Table of band gap and effective electron mass for crystals of three elements

The following table contains the band gap and effective electron mass of 7 crystals of three elements. None of the values are measured. They were obtained from calculations with r2SCAN in the unnamed plane-wave code. Before these calculations, the structures had been relaxed with PBE+D3(BJ). The mean atomic mass is not a result of the calculations. It follows directly from the chemical formula.

```
crystal         band gap (eV)  mean atomic mass (u)  electron mass (mₑ)
AgBiO2 (P4mm)           0.336                    87                0.46
In2SeS (P-3m1)          0.979                    85                0.14
W3MoO8 (Imm2)           0.840                    65                0.64
ZnSnO2 (P4mm)           1.741                    54                0.53
SiSeS (Pbam)            2.285                    46                0.73
AlCuCl4 (P2/m)          2.188                    39                0.49
SiGeN2 (P3m1)           1.714                    32                0.51
```

Among the crystals in the table, SiSeS has the largest band gap, at 2.285 eV, and AgBiO2 the smallest, at 0.336 eV. As a rule, though not without exceptions, the crystals whose mean atomic mass is higher are those whose band gap is smaller.

The comparison of SiSeS with SiGeN2 runs against this pattern. Although SiSeS has a higher mean atomic mass (46 u versus 32 u), its band gap of 2.285 eV is larger than that of SiGeN2 (1.714 eV). The mean band gap is 0.972 eV among the 3 crystals that contain oxygen and 1.792 eV among those that do not.